Crystals with the rutile structure: calculated band gap and lattice parameter a

Here are the band gap and lattice parameter a I calculated for 12 crystals with the rutile structure, using vdW-DF-C09 as implemented in SIESTA 5.4.2.

| crystal | band gap (eV) | a (Å) |
|---|---|---|
| SrBr2 | 4.840 | 6.8498 |
| IrO2 | 0.000 | 4.4756 |
| FeBr2 | 0.000 | 6.0838 |
| SiO2 | 5.037 | 4.2035 |
| RhO2 | 0.000 | 4.4768 |
| CrBr2 | 0.000 | 6.1855 |
| RuO2 | 0.000 | 4.4770 |
| OsO2 | 0.000 | 4.4608 |
| MgF2 | 6.843 | 4.6313 |
| SnO2 | 0.241 | 4.8113 |
| MgH2 | 3.638 | 4.4886 |
| GeSe2 | 0.000 | 6.1521 |

- SrBr2 comes out with the largest lattice parameter a in the table (6.8498 Å), and SiO2 with the smallest lattice parameter a (4.2035 Å).
- Between the band gap and the lattice parameter a I can see no clear relation in this table.
- Among the crystals that contain bromine, of which there are 3, the mean lattice parameter a comes to 6.3730 Å. The other crystals have a mean of 4.6863 Å.